### Films with (001) faces, mean nearest-neighbour distance, work function and surface energy

The table lists mean nearest-neighbour distance, work function and surface energy for 7 films with (001) faces, calculated with r2SCAN in VASP 6.6.1.

| crystal | crystal structure | film | mean nearest-neighbour distance (Å) | work function (eV) | surface energy (J/m²) |
|---|---|---|---|---|---|
| MgZn2(001) | C2/c | 9.7 Å | 2.73 | 3.804 | 0.52 |
| TiTa2C3(001) | Immm | 4.7 Å | 2.16 | 4.137 | 4.08 |
| CoSi(001) | P2_13 | 11.0 Å | 2.29 | 4.561 | 2.11 |
| La(001) | fcc | 10.3 Å | 3.64 | 2.673 | 0.76 |
| CaBi2(001) | Cmcm | 9.1 Å | 3.12 | 3.692 | 0.48 |
| Al(001) | fcc | 8.0 Å | 2.82 | 4.388 | 1.09 |
| FeSi(001) | P2_13 | 8.8 Å | 2.30 | 4.403 | 2.04 |

In most cases, the larger the mean nearest-neighbour distance, the smaller the work function. Compare FeSi(001) and TiTa2C3(001): mean nearest-neighbour distance 2.30 Å against 2.16 Å, work function 4.403 eV against 4.137 eV. Here the larger mean nearest-neighbour distance comes with a work function that is larger. CoSi(001) has the largest work function in the table (4.561 eV), La(001) the smallest (2.673 eV).